7 films with (110) faces listed. Their mean nearest-neighbour distance and surface energy were calculated with PET-OMAD-S, run in UPET 0.3.1.

```
crystal       crystal structure    film  mean nearest-neighbour distance (Å)  surface energy (J/m²)
Li9Al4(110)                 P-1   8.7 Å                                2.668                   0.94
TiRu(110)             CsCl type  17.2 Å                                2.598                   2.61
W3Mo2(110)                 C2/m   4.2 Å                                2.478                   3.35
ZnSe(110)           zinc blende   8.0 Å                                2.391                   0.39
InN(110)              rock salt   6.7 Å                                2.217                   1.57
ZnO(110)              rock salt  12.1 Å                                2.062                   1.57
TiSnSe4(110)               Imma  10.4 Å                                2.502                   0.30
```

Surface energy shows no clear dependence on mean nearest-neighbour distance in these rows. Largest value of mean nearest-neighbour distance is for Li9Al4(110) (2.668 Å). Smallest is for ZnO(110) (2.062 Å). Close in mean nearest-neighbour distance, not in surface energy. W3Mo2(110): 2.478 Å and 3.35 J/m². TiSnSe4(110): 2.502 Å and 0.30 J/m².